## Density of states near the Fermi level and work function for a set of films that contain tungsten

Calculations with WC in PySCF were carried out for 7 films that contain tungsten. The table gives the resulting density of states near the Fermi level and work function. The structures used here are those obtained from a relaxation with PBEsol.

| crystal | crystal structure | film | DOS within 0.2 eV of the Fermi level (states/eV per atom) | work function (eV) |
|---|---|---|---|---|
| WMo(100) | Cmmm | 9.4 Å | 0.97 | 4.1 |
| W2Mo(001) | I4/mmm | 18.9 Å | 0.79 | 4.2 |
| W3Mo(010) | Cmmm | 8.9 Å | 0.69 | 5.0 |
| WP(100) | – | 8 Å, P at the surface | 0.53 | 5.2 |
| W3BiP2(100) | – | 8 Å, Bi at the surface | 0.52 | 4.5 |
| WMoSi2Ge2(100) | C2/m | 16.0 Å | 0.43 | 4.5 |
| Al3W2B10(11-20) | – | 8 Å, W at the surface | 0.24 | 5.3 |

The work function and the density of states near the Fermi level tend to move in opposite directions: where the work function is larger, the density of states near the Fermi level is mostly lower. Comparing WP(100) with WMoSi2Ge2(100) gives a counterexample. The work function is larger for WP(100) (5.2 eV against 4.5 eV), while the density of states near the Fermi level is higher (0.53 states/eV per atom against 0.43 states/eV per atom). WMo(100) shows the highest density of states near the Fermi level, 0.97 states/eV per atom, whereas Al3W2B10(11-20) shows the lowest, 0.24 states/eV per atom.